Crystals that contain titanium: volumes per atom

The table below lists the volumes per atom of 17 crystals that contain titanium, calculated with LDA+U in Quantum ESPRESSO. Unlike the other columns, the mean atomic mass comes from the formula alone and not from the calculations.

| crystal | structure | volume per atom (Å³) | mean atomic mass (u) |
|---|---|---|---|
| TiO2 | I4_1/amd | 11.207 | 26.62 |
| BaTi2PbO6 | P4/mmm | 12.170 | 53.63 |
| KLaTi2O6 | Fm-3m | 11.527 | 36.97 |
| TiSiO4 | I4_1md | 8.917 | 23.32 |
| TiO2 | P4_2/mnm | 10.184 | 26.62 |
| Ba2ZrTiO6 | Fm-3m | 13.263 | 50.97 |
| HfTi3O8 | Immm | 10.755 | 37.51 |
| CaTiO3 | cubic perovskite | 11.147 | 27.19 |
| SrTiO3 | cubic perovskite | 11.562 | 36.70 |
| TiS2 | Fd-3m | 18.604 | 37.33 |
| ZrTi3O8 | Immm | 10.819 | 30.23 |
| Ba2HfTiO6 | Fm-3m | 13.158 | 59.70 |
| Ba2TiSnO6 | Fm-3m | 13.002 | 53.72 |
| TiSi3O8 | Immm | 8.314 | 21.68 |
| SrTi2PbO6 | P4/mmm | 11.769 | 48.65 |
| BaCaZrTiO6 | F-43m | 12.768 | 41.25 |
| Ti2SiO2 | I-4m2 | 15.167 | 31.16 |

On the whole, the mean atomic mass follows the volume per atom. Where the volume per atom is larger, the mean atomic mass is usually higher too. Among the crystals that break the pattern are Ti2SiO2 and SrTi2PbO6, where a larger volume per atom for Ti2SiO2 (15.167 Å³ against 11.769 Å³) goes with a lower mean atomic mass (31.16 u against 48.65 u). Of the crystals in the table, TiS2 has the largest volume per atom, at 18.604 Å³, and TiSi3O8 has the smallest, at 8.314 Å³.